### Band gap and electron affinity of sheets that contain germanium

The table lists the band gap and electron affinity of 8 sheets that contain germanium, calculated with HSE06@PBE in GPAW 26.7.0. All crystal structures had been relaxed with another method, r2SCAN+rVV10, before these runs.

```json
[
  {"crystal": "Ge2TeSe", "form": "2 layers", "band gap (eV)": 1.19, "electron affinity (eV)": 3.276},
  {"crystal": "GeSnS3", "form": "2 layers", "band gap (eV)": 2.38, "electron affinity (eV)": 3.527},
  {"crystal": "GeBiSbTe4", "form": "single layer", "band gap (eV)": 1.21, "electron affinity (eV)": 3.960},
  {"crystal": "Ge2Sb2S5", "form": "2 layers", "band gap (eV)": 0.81, "electron affinity (eV)": 4.731},
  {"crystal": "GeSnSeS", "form": "2 layers", "band gap (eV)": 1.31, "electron affinity (eV)": 3.695},
  {"crystal": "GeSnBi4Te8", "form": "single layer", "band gap (eV)": 1.01, "electron affinity (eV)": 4.065},
  {"crystal": "Ge2Sb2Se5", "form": "single layer", "band gap (eV)": 0.89, "electron affinity (eV)": 4.501},
  {"crystal": "GeSnSb4Te8", "form": "single layer", "band gap (eV)": 0.84, "electron affinity (eV)": 3.983}
]
```

GeSnS3 has the largest band gap in the table, 2.38 eV, and Ge2Sb2S5 the smallest band gap, 0.81 eV. Crystals with a larger electron affinity mostly have a smaller band gap. GeSnSeS and Ge2TeSe are an exception. With 3.695 eV against 3.276 eV, GeSnSeS has the larger electron affinity, yet its band gap of 1.31 eV is larger than the 1.19 eV of Ge2TeSe. The band gap averages 0.94 eV among the 4 crystals that contain antimony and 1.47 eV among the rest.